# Point defects in crystals that contain boron compared by distance to the site's neighbours and density of states near the Fermi level

For 18 point defects in crystals that contain boron, the distance to the site's neighbours and density of states near the Fermi level below were calculated with HSE06 in the unnamed code.

```json
[
  {"crystal": "YB6", "crystal structure": "Pm-3m", "defect": "C-doped, cell of 28 atoms", "mean distance to neighbours (Å)": 1.64, "DOS within 0.4 eV of the Fermi level (states/eV per atom)": 0.11},
  {"crystal": "ScB2", "crystal structure": "P6/mmm", "defect": "N-doped, cell of 24 atoms", "mean distance to neighbours (Å)": 1.81, "DOS within 0.4 eV of the Fermi level (states/eV per atom)": 0.21},
  {"crystal": "B13C2", "crystal structure": "R-3m", "defect": "O-doped, cell of 60 atoms", "mean distance to neighbours (Å)": 1.88, "DOS within 0.4 eV of the Fermi level (states/eV per atom)": 0.11},
  {"crystal": "WB2", "crystal structure": "P6_3/mmc", "defect": "Ga-doped, cell of 48 atoms", "mean distance to neighbours (Å)": 1.91, "DOS within 0.4 eV of the Fermi level (states/eV per atom)": 0.22},
  {"crystal": "AgBF5", "crystal structure": "P4/n", "defect": "5% O", "mean distance to neighbours (Å)": 1.92, "DOS within 0.4 eV of the Fermi level (states/eV per atom)": 0.26},
  {"crystal": "NbB2", "crystal structure": "P6/mmm", "defect": "2.78% Al", "mean distance to neighbours (Å)": 1.99, "DOS within 0.4 eV of the Fermi level (states/eV per atom)": 0.29},
  {"crystal": "NbB", "crystal structure": "Cmcm", "defect": "Al-doped, cell of 28 atoms", "mean distance to neighbours (Å)": 2.10, "DOS within 0.4 eV of the Fermi level (states/eV per atom)": 0.20},
  {"crystal": "Ru2B3", "crystal structure": "P6_3/mmc", "defect": "Fe-doped, cell of 40 atoms", "mean distance to neighbours (Å)": 2.10, "DOS within 0.4 eV of the Fermi level (states/eV per atom)": 0.16},
  {"crystal": "B7P2N5", "crystal structure": "R3m", "defect": "16.7% Te", "mean distance to neighbours (Å)": 2.14, "DOS within 0.4 eV of the Fermi level (states/eV per atom)": 0.07},
  {"crystal": "WB3", "crystal structure": "R-3m", "defect": "12.5% V", "mean distance to neighbours (Å)": 2.29, "DOS within 0.4 eV of the Fermi level (states/eV per atom)": 0.08},
  {"crystal": "VB2", "crystal structure": "P6/mmm", "defect": "Ta-doped, cell of 24 atoms", "mean distance to neighbours (Å)": 2.33, "DOS within 0.4 eV of the Fermi level (states/eV per atom)": 0.29},
  {"crystal": "Fe5SiB2", "crystal structure": "I4/mcm", "defect": "Al-doped, cell of 32 atoms", "mean distance to neighbours (Å)": 2.35, "DOS within 0.4 eV of the Fermi level (states/eV per atom)": 0.28},
  {"crystal": "MnB2", "crystal structure": "P6/mmm", "defect": "Mg-doped, cell of 24 atoms", "mean distance to neighbours (Å)": 2.37, "DOS within 0.4 eV of the Fermi level (states/eV per atom)": 0.13},
  {"crystal": "W2B", "crystal structure": "I4/mcm", "defect": "Ga-doped, cell of 24 atoms", "mean distance to neighbours (Å)": 2.47, "DOS within 0.4 eV of the Fermi level (states/eV per atom)": 0.42},
  {"crystal": "HfB2", "crystal structure": "P6/mmm", "defect": "Mo-doped, cell of 24 atoms", "mean distance to neighbours (Å)": 2.48, "DOS within 0.4 eV of the Fermi level (states/eV per atom)": 0.13},
  {"crystal": "ZrB2", "crystal structure": "P6/mmm", "defect": "W-doped, cell of 24 atoms", "mean distance to neighbours (Å)": 2.49, "DOS within 0.4 eV of the Fermi level (states/eV per atom)": 0.14},
  {"crystal": "YB4", "crystal structure": "P4/mbm", "defect": "Sc-doped, cell of 40 atoms", "mean distance to neighbours (Å)": 2.79, "DOS within 0.4 eV of the Fermi level (states/eV per atom)": 0.10},
  {"crystal": "Nb5Ge3B", "crystal structure": "P6_3/mcm", "defect": "16.7% Sb", "mean distance to neighbours (Å)": 2.95, "DOS within 0.4 eV of the Fermi level (states/eV per atom)": 0.41}
]
```

Ga-doped W2B has the highest density of states near the Fermi level in the table, 0.42 states/eV per atom. B7P2N5 with 16.7% Te has the lowest density of states near the Fermi level, 0.07 states/eV per atom. Sorting by density of states near the Fermi level does not sort the crystals by distance to the site's neighbours in any clear way. Split the table: 3 crystals contain niobium, with a mean density of states near the Fermi level of 0.30 states/eV per atom. The others average 0.18 states/eV per atom.